## Results for films with (001) faces: work function and density of states near the Fermi level

Calculated values of work function and density of states near the Fermi level are given below for 7 films with (001) faces. All calculations were performed with optB88-vdW in SIESTA. Before these calculations, the structures were relaxed with PBEsol.

```
crystal	crystal structure	film	work function (eV)	DOS within 0.2 eV of the Fermi level (states/eV per atom)
FeTe2(001)	Pnnm	9.6 Å	4.6	0.5
Ta2NbGe6(001)	C222	20.3 Å	4.4	0.6
Fe2CoPd(001)	Cmcm	8.1 Å	4.6	0.9
HfNbN2(001)	Pmmn	10.5 Å	3.2	0.4
Ge3Sn4(001)	C2/m	12.3 Å	4.2	0.4
CaZnAg(001)	C2/m	5.3 Å	2.1	0.5
SiP2(001)	Pa-3	8.5 Å	5.1	0.1
```

No clear relation between the density of states near the Fermi level and the work function is seen in this table. Of the listed crystals, SiP2(001) has the largest work function, at 5.1 eV, and CaZnAg(001) the smallest, at 2.1 eV.